### Table of calculated band gaps: crystals that contain oxygen

For 10 crystals that contain oxygen, the band gaps were calculated with r2SCAN, using VASP. The results are given in the table below. The mean atomic mass in the table is not a result of the calculations. It follows directly from the formula.

```
crystal,structure,mean atomic mass (u),band gap (eV)
AlH2O2,P-3m1,12.20,0.00
HfIn4SiO6,C2,63.49,0.00
MnO2,rutile,28.98,0.13
PbO,Amm2,111.60,0.26
NiO2,Fd-3m,30.23,1.61
ZrO2,I4_1/amd,41.07,4.48
HfO2,Pca2_1,70.16,5.01
LaPO4,P6_222,38.98,5.69
HfSiO4,I4_1/amd,45.10,6.08
SiO2,Im-3m,20.03,6.24
```

The band gap does not follow the mean atomic mass in any clear way across this set.